For 10 crystals of space group Pmmm that contain oxygen, the lattice parameter b, lattice parameter c and minimum direct gap were calculated with r2SCAN+rVV10, using the unnamed plane-wave code. The results are given in the following table.

```
crystal     b (Å)   c (Å)  minimum direct gap (eV)
SrCaHfSnO6  5.723  5.7359                    4.513
BaSrHfSnO6  5.795  5.8094                    4.443
SrHfSnPbO6  5.759  5.7686                    4.012
SiGe3O8     6.126  6.1626                    3.247
ZrHfSn2O8   6.783  6.7996                    2.767
ZrHfSi2O8   6.425  6.5603                    2.433
ZrHfTi2O8   6.658  6.6921                    2.307
Ge3SnO8     6.336  6.3830                    2.011
ZrHfGe2O8   6.568  6.6205                    1.868
TiGe3O8     6.298  6.3170                    1.834
```

The lattice parameter c was largest for ZrHfSn2O8, at 6.7996 Å, and smallest for SrCaHfSnO6, at 5.7359 Å. The order of the crystals by lattice parameter c matched their order by lattice parameter b in every position. For the rest of the table the mean lattice parameter c was 6.5050 Å, whereas for the 3 crystals that contain strontium it was 5.7713 Å.